The table below lists the minimum optical phonon frequency, transverse speed of sound and shear modulus of 13 crystals of space group C2/m that contain copper, calculated with PET-OMAD-S in UPET.

```
crystal,min. optical phonon at Γ (cm⁻¹),transverse speed of sound (km/s),shear modulus (GPa)
Be3Cu,134.52,4.218,77.41
AlCo2CuO4,101.41,3.720,79.61
Al6CuRu2,81.54,3.101,54.93
Al3Cu4,99.67,2.766,47.48
MgCuS2,107.85,2.750,28.00
AlCuAg,75.87,2.331,41.62
Cu6Ag,105.25,2.144,44.01
Cu6Pt,76.71,2.062,48.63
Cu3AuSn4,50.66,1.818,30.64
InCuTe2,58.38,1.815,24.80
CdCuS2,70.61,1.795,17.27
CuAu3Sn4,39.08,1.519,25.24
Cu3Au4PdSn4,19.43,1.503,27.28
```

Be3Cu has the highest minimum optical phonon frequency in the table, 134.52 cm⁻¹, and Cu3Au4PdSn4 the lowest, 19.43 cm⁻¹. Looking down the columns, the crystals with the higher transverse speed of sound usually also have the higher minimum optical phonon frequency. This does not hold for Al6CuRu2 and Cu6Ag. Although Al6CuRu2 has a higher transverse speed of sound, 3.101 km/s against 2.144 km/s, its minimum optical phonon frequency of 81.54 cm⁻¹ is lower than the 105.25 cm⁻¹ of Cu6Ag.